### Crystals of space group I-4m2 that contain oxygen compared by band gaps

We ran LAK calculations in VASP for 10 crystals of space group I-4m2 that contain oxygen, and the table gives their band gaps. Before these calculations, the structures were relaxed with PBE. The column for mean atomic mass is taken from the formula, not from the calculations.

```
crystal     mean atomic mass (u)  band gap (eV)
VWO4                          50          0.000
TiVO4                         27          0.000
Zn2CdO3                       49          0.710
TaAlO4                        45          2.921
HfTiSi2O8                     34          3.003
YTaO4                         56          3.152
ScTaO4                        48          3.367
HfSi2SnO8                     40          3.636
ZrHfSi2O8                     38          5.334
ZrHfSiGeO8                    42          5.452
```

The band gaps do not follow the mean atomic masses in any recognisable pattern. For the 4 crystals that contain silicon, the mean band gap is 4.356 eV. For all other crystals it is 1.692 eV.